## Calculated density of states near the Fermi level and distance to the site's neighbours of sodium-doped crystals

The table below holds the density of states near the Fermi level and distance to the site's neighbours of 12 sodium-doped crystals, obtained from r2SCAN calculations performed in the unnamed code.

```
crystal     crystal structure                                                               defect  DOS within 0.4 eV of the Fermi level (states/eV per atom)  mean distance to neighbours (Å)
ZrV2                 I4_1/amd  Na-doped, +2.4% biaxial strain in the (001) plane, cell of 24 atoms                                                      1.436                             3.23
Ir                        fcc                                           Na-doped, cell of 27 atoms                                                      0.914                             2.73
ZrHfSn                  P-62m                                           Na-doped, cell of 27 atoms                                                      0.617                             2.82
ZrHfC                  Pmn2_1                                           Na-doped, cell of 24 atoms                                                      0.607                             2.44
RuO2                 P4_2/mnm                                           Na-doped, cell of 24 atoms                                                      0.533                             2.19
LiOsO3                   R-3c                                           Na-doped, cell of 40 atoms                                                      0.530                             2.13
ZrCo2Si2               I4/mmm                                           Na-doped, cell of 25 atoms                                                      0.458                             2.98
MoN                    P6_3mc                                           Na-doped, cell of 32 atoms                                                      0.392                             2.23
HfTi4N5                  R-3m                                           Na-doped, cell of 40 atoms                                                      0.370                             2.26
Zr2HfTiSi4                 Pm                                           Na-doped, cell of 32 atoms                                                      0.363                             2.76
AuSn                NiAs type                                           Na-doped, cell of 32 atoms                                                      0.326                             2.98
ZrHf3C4                  Pmmm                                           Na-doped, cell of 32 atoms                                                      0.245                             2.44
```

The distance to the site's neighbours and the density of states near the Fermi level show no clear relation in this table. The mean distance to the site's neighbours is 2.78 Å among the 6 crystals that contain zirconium and 2.42 Å among the others.